Using SevenNet at the SevenNet-l3i5 level, the volume per atom, elastic constant C33, elastic constant C12 and elastic constant C11 were computed for 15 crystals of space group P-6m2, and the table below reports them.

<table>
<tr><th>crystal</th><th>volume per atom (Å³)</th><th>C33 (GPa)</th><th>C12 (GPa)</th><th>C11 (GPa)</th></tr>
<tr><td>AlGaIn2Se6</td><td>25.606</td><td>66.43</td><td>60</td><td>77.44</td></tr>
<tr><td>Sr2Cd5Cu5</td><td>21.222</td><td>97.28</td><td>38</td><td>67.35</td></tr>
<tr><td>La2HSe2F</td><td>20.643</td><td>113.27</td><td>68</td><td>142.19</td></tr>
<tr><td>Ti6GaSn</td><td>17.228</td><td>166.16</td><td>110</td><td>135.66</td></tr>
<tr><td>MgTiInC</td><td>16.620</td><td>105.17</td><td>61</td><td>153.54</td></tr>
<tr><td>Na2SnPbO4</td><td>16.397</td><td>133.78</td><td>84</td><td>83.74</td></tr>
<tr><td>Zn2AgAuPd2</td><td>15.896</td><td>172.96</td><td>169</td><td>139.26</td></tr>
<tr><td>Al5CuRu</td><td>14.970</td><td>169.47</td><td>90</td><td>160.97</td></tr>
<tr><td>ZnAlCu12Bi2</td><td>14.436</td><td>154.72</td><td>75</td><td>97.36</td></tr>
<tr><td>Mn2CoIrGe2</td><td>13.534</td><td>189.60</td><td>327</td><td>72.67</td></tr>
<tr><td>Ni4SiSn</td><td>12.368</td><td>296.58</td><td>219</td><td>228.45</td></tr>
<tr><td>Ni5CuRu</td><td>11.486</td><td>307.78</td><td>167</td><td>292.69</td></tr>
<tr><td>FeCo4Ni3</td><td>10.875</td><td>388.83</td><td>172</td><td>289.66</td></tr>
<tr><td>Ta2Mo3C5</td><td>10.788</td><td>678.10</td><td>195</td><td>469.69</td></tr>
<tr><td>HfVN2</td><td>10.292</td><td>582.14</td><td>182</td><td>415.53</td></tr>
</table>

Looking at the volume per atom column, AlGaIn2Se6 stands at the top with 25.606 Å³, whereas HfVN2, at 10.292 Å³, has the smallest volume per atom of the table. Across the table, crystals with a larger volume per atom mostly have a lower elastic constant C33, although the link is not strict. Not every pair fits the tendency. The volume per atom of Ti6GaSn (17.228 Å³) is larger than that of Na2SnPbO4 (16.397 Å³), but the elastic constant C33 of Ti6GaSn, 166.16 GPa, is higher than the 133.78 GPa found for Na2SnPbO4. If the crystals that contain nickel are taken separately, their 3 values of volume per atom average 11.576 Å³, whereas the others average 16.469 Å³. The crystals FeCo4Ni3 and Ta2Mo3C5 have nearly the same volume per atom (10.875 Å³ and 10.788 Å³) but clearly different values of elastic constant C33, 388.83 GPa and 678.10 GPa respectively.